The values in the table come from vdW-DF calculations in SIESTA 5.4.2 and give the volume per atom and minimum direct gap of 12 crystals that contain oxygen.

```
crystal	volume per atom (Å³)	minimum direct gap (eV)
Ca2ZrO4 (I4/mmm)	15.00	3.4
Ta2O5 (Cmmm)	14.38	2.8
CaSnO3 (cubic perovskite)	14.09	1.5
TiGeO3 (P4mm)	13.94	2.9
MgV2O6 (C2/m)	13.76	2.6
CuScO2 (P6_3/mmc)	13.52	2.6
ZnO (P4_2/mnm)	13.41	1.1
MgTiO3 (P4mm)	13.25	3.2
SrTiO3 (cubic perovskite)	12.58	2.2
AlCuO2 (P6_3/mmc)	10.61	2.5
Al3GaO6 (R3)	9.35	4.3
Al2O3 (R-3c)	8.96	5.9
```

The volume per atom is largest for Ca2ZrO4, at 15.00 Å³, and smallest for Al2O3, at 8.96 Å³. The table shows no clear relation between the volume per atom and the minimum direct gap. The 3 crystals that contain aluminium have a mean volume per atom of 9.64 Å³, the others a mean of 13.77 Å³.